## Crystals of space group P6/mmm: density of states near the Fermi level and formation energy

We used GPAW 26.7.0 with PBEsol to calculate the density of states near the Fermi level and formation energy of 10 crystals of space group P6/mmm. The table shows what came out. Unlike the other columns, the mean atomic mass is taken from the formula and not from the calculations.

```
crystal   mean atomic mass (u)  DOS within 0.2 eV of the Fermi level (states/eV per atom)  formation energy (eV/atom)
ScPt5                   170.06                                                      0.768                      -0.457
IrSn                    155.47                                                      0.307                      -0.170
In2Ni3Au                100.45                                                      0.805                      -0.045
BaAs2                    95.72                                                      0.467                      -0.771
CuSn                     91.13                                                      0.412                       0.027
LaCu5                    76.11                                                      0.658                      -0.137
ScZn5                    61.98                                                      0.366                      -0.229
NbMoB4                   38.68                                                      0.399                      -0.570
ZrB2                     37.61                                                      0.104                      -1.093
Mg2WB6                   33.03                                                      0.247                      -0.218
```

The highest density of states near the Fermi level we found belongs to In2Ni3Au, at 0.805 states/eV per atom. The lowest belongs to ZrB2, at 0.104 states/eV per atom. Most of the time, the crystals whose density of states near the Fermi level is higher are also the ones whose mean atomic mass is higher. This does not hold for LaCu5 and IrSn, though: the density of states near the Fermi level of LaCu5 is higher (0.658 states/eV per atom compared with 0.307 states/eV per atom), yet its mean atomic mass is lower than that of IrSn (76.11 u compared with 155.47 u). The 3 crystals that contain boron have a mean density of states near the Fermi level of 0.250 states/eV per atom, compared with 0.540 states/eV per atom for the others.